For 18 crystals of three elements, we calculated the mean nearest-neighbour distances with PBEsol, using Quantum ESPRESSO, and collect the results in the following table. The mean atomic mass is given for reference. It depends only on the formula and was not computed.

| crystal | structure | mean nearest-neighbour distance (Å) | mean atomic mass (u) |
|---|---|---|---|
| NaLiC2 | Imm2 | 1.8203 | 13.5 |
| Li2MnF5 | C2/c | 1.8748 | 20.5 |
| LiMnF3 | R-3 | 1.9946 | 23.8 |
| InNO3 | R3m | 1.5808 | 35.4 |
| Ti2TaB6 | R-3m | 1.9594 | 37.9 |
| Li2CuBr3 | P-3m1 | 2.6669 | 52.9 |
| CdSe2C2 | Pc | 1.8460 | 58.9 |
| Co8SiGe3 | P-6m2 | 2.3174 | 59.8 |
| HfNb5N6 | P-6m2 | 2.1939 | 60.6 |
| TiTaC2 | P-6m2 | 2.0977 | 63.2 |
| HgPtF6 | R-3m | 1.9946 | 63.7 |
| Ta2MoN3 | P-6 | 2.0598 | 83.3 |
| Ca4Bi2O | I4/mmm | 2.6832 | 84.9 |
| Al3InSb4 | Pm-3m | 2.8937 | 85.4 |
| NbGeSb | P4/nmm | 2.7351 | 95.8 |
| Zn3Ni3Au2 | P-4m2 | 2.6077 | 95.8 |
| Nb6IrSn | Pm-3 | 2.6078 | 108.5 |
| SrPbTe2 | P4/mmm | 3.2611 | 137.5 |

Looking down the table, one sees that the mean atomic mass mostly follows the mean nearest-neighbour distance: crystals with a larger mean nearest-neighbour distance usually have a higher mean atomic mass. Li2CuBr3 is an exception to this trend: its mean nearest-neighbour distance is larger than that of Ta2MoN3 (2.6669 Å against 2.0598 Å), yet its mean atomic mass is lower (52.9 u against 83.3 u). The mean nearest-neighbour distance ranges from 1.5808 Å for InNO3 to 3.2611 Å for SrPbTe2.